We computed lattice parameter c, shear modulus and elastic constant C33 with PBE in the unnamed code for 7 crystals of space group P6_422, and the table gives the results.

\begin{tabular}{lrrr}
\hline
crystal & c (Å) & shear modulus (GPa) & C33 (GPa) \\
\hline
VSi2 & 6.3632 & 148 & 438 \\
WSi2 & 6.6457 & 148 & 413 \\
TaSi2 & 6.5942 & 143 & 461 \\
NbSi2 & 6.6112 & 141 & 441 \\
HfSi2 & 6.8620 & 104 & 368 \\
WSn2 & 7.5229 & 66 & 244 \\
WPb2 & 7.6273 & 30 & 181 \\
\hline
\end{tabular}

Look at VSi2 148 GPa, NbSi2 141 GPa, TaSi2 143 GPa: a single element moves down its group, yet the shear modulus follows no steady trend. As a rule, crystals with a higher shear modulus here have a smaller lattice parameter c, though not every pair follows it. Look at WSi2 and TaSi2 to see that the rule is not strict: WSi2 has a higher shear modulus (148 GPa against 143 GPa), but a larger lattice parameter c (6.6457 Å against 6.5942 Å). Among the crystals that contain tungsten, 3 in number, the mean shear modulus is 81 GPa. For the other crystals it is 134 GPa.